Refractive index, birefringence, effective electron mass and minimum optical phonon frequency of crystals of space group R-3c that contain oxygen

Here are the refractive index, birefringence, effective electron mass and minimum optical phonon frequency I got for 11 crystals of space group R-3c that contain oxygen. All values were calculated in VASP with PBEsol.

| crystal | long-wavelength refractive index | birefringence, extraordinary less ordinary index | electron mass (mₑ) | min. optical phonon at Γ (cm⁻¹) |
|---|---|---|---|---|
| NaNO3 | 1.5 | -0.23 | 2.473 | 68.0 |
| MgCO3 | 1.7 | -0.19 | 1.183 | 213.2 |
| LaScO3 | 2.3 | -0.11 | 1.089 | -65.0 |
| LaLuO3 | 2.2 | -0.13 | 0.597 | -118.4 |
| GaBO3 | 1.9 | -0.11 | 0.575 | 214.7 |
| LuBO3 | 1.9 | -0.09 | 0.467 | 97.5 |
| TaAgO3 | 2.6 | 0.01 | 0.455 | 55.1 |
| InBO3 | 1.9 | -0.13 | 0.435 | 149.5 |
| MgSiO3 | 1.8 | 0.00 | 0.361 | 76.3 |
| LuAlO3 | 2.0 | -0.04 | 0.332 | -76.2 |
| MgGeO3 | 2.0 | -0.06 | 0.307 | -110.1 |

The effective electron mass ranged from 0.307 mₑ for MgGeO3 up to 2.473 mₑ for NaNO3. The birefringence and the effective electron mass tended to move in opposite directions: where the birefringence was higher, the effective electron mass was mostly smaller. TaAgO3 and MgGeO3 did not fit this. The birefringence of TaAgO3 was higher (0.01 against -0.06), but its effective electron mass was larger, 0.455 mₑ against 0.307 mₑ. Another exception was LaScO3. Its birefringence of -0.11 was higher than the -0.13 of InBO3, but its effective electron mass, 1.089 mₑ, was larger than the 0.435 mₑ of InBO3. With only one element replaced by the next one down its group, the effective electron mass went down each time (MgCO3 1.183 mₑ, MgSiO3 0.361 mₑ, MgGeO3 0.307 mₑ).

Negative entries in the phonon frequency table were imaginary frequencies. Where they appeared, the structure was not stable in the form that was computed.